Results for crystals of space group Cm that contain tellurium: formation energy and mean nearest-neighbour distance

The table lists formation energy and mean nearest-neighbour distance for 15 crystals of space group Cm that contain tellurium, calculated with r2SCAN in VASP 6.6.1.

| crystal | formation energy (eV/atom) | mean nearest-neighbour distance (Å) |
|---|---|---|
| Cd3Te2Se | -0.61 | 2.7358 |
| Cd3Pb9Te6SeS5 | -0.55 | 3.0126 |
| Pb2Sb2Te3S2 | -0.28 | 2.7786 |
| Ge2Sb2Te3S2 | -0.06 | 2.6013 |
| Sn2Sb2Te3S2 | -0.18 | 2.7541 |
| Cd4TeS3 | -0.70 | 2.5874 |
| Cd2Pb3Te4Se | -0.48 | 2.9882 |
| Cd2Pb3TeSe4 | -0.60 | 2.8823 |
| Ge2BiSbTe5 | -0.07 | 2.8181 |
| HgCdTe2 | -0.38 | 2.8409 |
| Hg4Te3Se | -0.19 | 2.7715 |
| Zn2Hg3Te4Se | -0.35 | 2.6551 |
| Cd4Te2SeS | -0.64 | 2.6580 |
| Mg5CdTe6 | -0.97 | 2.7989 |
| Mg5TeSeS3 | -1.44 | 2.5700 |

Formation energy and mean nearest-neighbour distance do not follow each other in any evident way here.